**Table of surface energy and minimum direct gap, films that contain chlorine**

Set: 10 films that contain chlorine. Quantities: surface energy and minimum direct gap. Source: LDA calculations in GPAW 26.7.0.

```
crystal         crystal structure    film  surface energy (J/m²)  minimum direct gap (eV)
LiCl(110)               rock salt  16.1 Å                    0.5                     5.04
CsCl(110)               CsCl type  11.2 Å                    0.2                     4.54
K2ICl(11-20)                 R-3m   4.5 Å                    0.2                     3.91
Na2BrCl(11-20)               R-3m  11.9 Å                    0.4                     3.89
Cs2ICl(10-10)                R-3m  10.1 Å                    0.3                     3.09
Cs2TeCl6(111)               Fm-3m  17.4 Å                    0.1                     2.48
CsICl2(11-20)                R-3m  12.0 Å                    0.1                     2.23
Cs2GeCl6(111)               Fm-3m  17.1 Å                    0.1                     1.99
KAuCl4(100)                I4/mcm   3.5 Å                    0.2                     1.84
Ba2PCl(11-20)                R-3m   9.1 Å                    0.7                     1.04
```

Sorting by surface energy does not sort the minimum direct gap in any clear way. Among the 5 crystals that contain caesium, the mean surface energy is 0.2 J/m². Among the others it is 0.4 J/m².